**Table of mean nearest-neighbour distance, formation energy and density of states near the Fermi level for crystals that contain tellurium**

The table lists the calculated mean nearest-neighbour distance, formation energy and density of states near the Fermi level of 17 crystals that contain tellurium, obtained with rev-vdW-DF2 in VASP 6.6.1.

| crystal | structure | mean nearest-neighbour distance (Å) | formation energy (eV/atom) | DOS within 0.2 eV of the Fermi level (states/eV per atom) |
|---|---|---|---|---|
| HgTe2C | R3m | 2.4135 | 0.8777 | 0.5 |
| CrCuTe2 | P-4m2 | 2.6344 | 0.0133 | 0.6 |
| WSnTe4 | P2/m | 2.7738 | 0.0086 | 0.5 |
| Mn2Sb2Te5 | P-3m1 | 2.9284 | -0.0497 | 0.3 |
| ReTeS | R3m | 2.5119 | -0.0790 | 0.8 |
| CuPbTeS | R3m | 2.4299 | -0.1116 | 0.6 |
| GaGeBiTe4 | R3m | 2.9406 | -0.1494 | 0.3 |
| In2GeTe4 | R3m | 2.9238 | -0.2105 | 0.3 |
| TaPtTe4 | P2/m | 2.7488 | -0.2120 | 0.6 |
| Ga2Pb2Te5 | P-3m1 | 3.0110 | -0.2177 | 0.4 |
| Cd2TeSe | P4/mmm | 2.9463 | -0.3486 | 0.3 |
| Cd4TeSeS2 | P4mm | 2.6999 | -0.4642 | 0.1 |
| ZrTe3 | P2_1/m | 2.9213 | -0.7222 | 0.3 |
| CeTe3 | Cmcm | 3.1785 | -0.9819 | 1.8 |
| Nb2TeS3 | P3m1 | 2.5312 | -1.0003 | 1.0 |
| ZrHfTeSe3 | P3m1 | 2.7190 | -1.2232 | 0.2 |
| Hf2TeSeS2 | Cm | 2.6168 | -1.3887 | 0.1 |

Of all entries, CeTe3 has the largest mean nearest-neighbour distance and HgTe2C the smallest mean nearest-neighbour distance, with 3.1785 Å and 2.4135 Å. Across the table, the mean nearest-neighbour distance gives no clear indication of the formation energy.